**Calculated lattice parameter a, maximum zone-centre phonon frequency without LO shift and minimum optical phonon frequency of crystals of space group P-62m**

The table below lists the lattice parameter a, maximum zone-centre phonon frequency without LO shift and minimum optical phonon frequency of 7 crystals of space group P-62m, as calculated with GFN1-xTB in tblite. The mean atomic mass given in the table was not a result of the calculations but followed from the chemical formula.

<table>
<tr><th>crystal</th><th>mean atomic mass (u)</th><th>a (Å)</th><th>max. phonon at Γ, no LO shift (cm⁻¹)</th><th>min. optical phonon at Γ (cm⁻¹)</th></tr>
<tr><td>SiGe5</td><td>65.2</td><td>7.03</td><td>370.6</td><td>53</td></tr>
<tr><td>B6PN5</td><td>13.8</td><td>4.57</td><td>1375.9</td><td>-231</td></tr>
<tr><td>ScB5P6</td><td>23.7</td><td>5.89</td><td>877.8</td><td>-338</td></tr>
<tr><td>InB5P6</td><td>29.6</td><td>5.94</td><td>963.5</td><td>-385</td></tr>
<tr><td>Ge5C</td><td>62.5</td><td>6.64</td><td>791.3</td><td>61</td></tr>
<tr><td>B6AsN5</td><td>17.5</td><td>4.62</td><td>1385.9</td><td>-202</td></tr>
<tr><td>Ge5Sn</td><td>80.3</td><td>7.18</td><td>238.1</td><td>44</td></tr>
</table>

Every crystal held the same position in the ranking by lattice parameter a as in the ranking by mean atomic mass.

The phonon frequencies were listed in the table with imaginary modes given as negative numbers. Any such mode showed that the structure was not stable in this form.